Calculated gap between filled and empty levels and defect formation energy for point defects in crystals that contain yttrium

The table below lists gap between filled and empty levels and defect formation energy for 6 point defects in crystals that contain yttrium, all calculated with PBE in ABINIT 10.8.3.

```
crystal	crystal structure	defect	gap between filled and empty levels (eV)	defect formation energy (eV)
YGa2BiO6	R3	Ga vacancy (site 1 of 2), cell of 29 atoms	0.040	5.79
YAl2N3	P-3m1	Al-on-Y antisite, cell of 24 atoms	1.212	0.57
YSc2AlN4	P2	Y vacancy (site 1 of 2), cell of 31 atoms	0.000	8.06
YSc4GaN6	P2/m	N vacancy (site 2 of 4), cell of 23 atoms	0.000	3.69
YGa2InO6	R3	Y-on-In antisite, cell of 40 atoms	2.471	-4.58
YSc2InN4	I-4m2	N vacancy (next to 1 In, 3 Sc and 2 Y), cell of 31 atoms	0.000	2.75
```

Gap between filled and empty levels and defect formation energy tend to move in opposite directions here: where the gap between filled and empty levels is larger, the defect formation energy is mostly lower. Compare the Ga vacancy in YGa2BiO6 with the N vacancy in YSc2InN4: gap between filled and empty levels is 0.040 eV and 0.000 eV, defect formation energy is 5.79 eV and 2.75 eV. So the Ga vacancy in YGa2BiO6 has the larger gap between filled and empty levels but the higher defect formation energy. Splitting the table: the 3 crystals that contain scandium average 0.000 eV in gap between filled and empty levels, the rest 1.241 eV.

The defect energies listed are for neutral defects, with the pure elements as the source and sink of atoms.